**Computed net spin moment per atom, density of states near the Fermi level and degree of spin polarisation near the Fermi level for crystals of three elements**

The net spin moment per atom, density of states near the Fermi level and degree of spin polarisation near the Fermi level reported here for 7 crystals of three elements are calculated values. I obtained them with LDA, as implemented in VASP, and list them in the table. I took the crystal structures from earlier relaxations performed with PBEsol.

```json
[
  {"crystal": "FeCo3Si2", "structure": "C2/m", "net moment per atom (μB)": 0.597, "DOS within 0.2 eV of the Fermi level (states/eV per atom)": 1.05, "degree of spin polarisation (%)": 47},
  {"crystal": "Fe4Co3Rh", "structure": "P4/mmm", "net moment per atom (μB)": 2.126, "DOS within 0.2 eV of the Fermi level (states/eV per atom)": 1.00, "degree of spin polarisation (%)": 63},
  {"crystal": "FeBO3", "structure": "R-3c", "net moment per atom (μB)": 0.762, "DOS within 0.2 eV of the Fermi level (states/eV per atom)": 0.92, "degree of spin polarisation (%)": 49},
  {"crystal": "RbFeS2", "structure": "C2/c", "net moment per atom (μB)": 0.224, "DOS within 0.2 eV of the Fermi level (states/eV per atom)": 0.86, "degree of spin polarisation (%)": 36},
  {"crystal": "LaMnAs", "structure": "P4/nmm", "net moment per atom (μB)": 0.318, "DOS within 0.2 eV of the Fermi level (states/eV per atom)": 0.83, "degree of spin polarisation (%)": 69},
  {"crystal": "Mn2NiS4", "structure": "C2/m", "net moment per atom (μB)": 0.203, "DOS within 0.2 eV of the Fermi level (states/eV per atom)": 0.77, "degree of spin polarisation (%)": 10},
  {"crystal": "NbMnSi2", "structure": "Pmn2_1", "net moment per atom (μB)": 0.247, "DOS within 0.2 eV of the Fermi level (states/eV per atom)": 0.65, "degree of spin polarisation (%)": 1}
]
```

At 1.05 states/eV per atom, the density of states near the Fermi level of FeCo3Si2 is the highest in the table. The lowest density of states near the Fermi level, 0.65 states/eV per atom, belongs to NbMnSi2. The density of states near the Fermi level and the net spin moment per atom broadly go together in this table. A higher density of states near the Fermi level usually comes with a larger net spin moment per atom. This does not hold for FeCo3Si2 and Fe4Co3Rh. Although FeCo3Si2 has the higher density of states near the Fermi level (1.05 states/eV per atom against 1.00 states/eV per atom), its net spin moment per atom (0.597 μB) is smaller than that of Fe4Co3Rh (2.126 μB).